# Elastic constant C13 and bulk modulus calculated for crystals of space group I-4

All values of elastic constant C13 and bulk modulus in this table come from PBEsol calculations performed with the unnamed plane-wave code on 11 crystals of space group I-4.

```
crystal     C13 (GPa)  bulk modulus (GPa)
Al4GaN5        155.35              197.95
MgZn4O5        126.35              139.22
AlAg2BS4        75.53               88.06
GaAg2BS4        73.06               85.86
InAg2BS4        68.97               79.06
CuAg2PS4        65.87               75.85
Al4GaP5         65.25               86.55
InCu2BSe4       65.15               77.92
Cd2SiGeAs4      51.14               63.79
SrCdSn2P4       47.37               46.48
Cd4HgTe5        35.86               41.51
```

In most cases, a higher elastic constant C13 goes together with a higher bulk modulus. An exception is InAg2BS4: its elastic constant C13 (68.97 GPa) is higher than that of Al4GaP5 (65.25 GPa), yet its bulk modulus, 79.06 GPa, is lower than that of Al4GaP5 (86.55 GPa). Each step down the group in AlAg2BS4 88.06 GPa, GaAg2BS4 85.86 GPa, InAg2BS4 79.06 GPa is accompanied by a decrease in the bulk modulus. A mean bulk modulus of 50.59 GPa is found for the 3 entries that contain cadmium, while the remaining entries give 103.81 GPa.